Results for crystals that contain zinc: band gap and formation energy

The values in this table were calculated, not taken from elsewhere: band gap and formation energy for 9 crystals that contain zinc, from PBE runs in GPAW.

```
crystal       structure  band gap (eV)  formation energy (eV/atom)
Mg2Zn2HF7            Cm            4.7                     -2.5558
NaZnF3             Pnma            3.8                     -2.4873
ZnTl2I3Cl          P2_1            3.1                     -0.8587
Cs2LaYZn2Te6       C2/m            1.5                     -1.1412
ZnSn5Se5S            Pm            0.9                     -0.4273
Zn4TeSe3           P3m1            0.5                     -0.6266
ZnSnAs2           P-4m2            0.0                     -0.1862
CaZn2Si2           Imm2            0.0                     -0.2164
MnZnAl9Mo         P-6m2            0.0                     -0.0376
```

The band gap and the formation energy tended to move in opposite directions: where the band gap was larger, the formation energy was mostly lower. This did not hold for ZnTl2I3Cl compared with Cs2LaYZn2Te6. With a larger band gap of 3.1 eV against 1.5 eV, ZnTl2I3Cl still had a higher formation energy, -0.8587 eV/atom against -1.1412 eV/atom.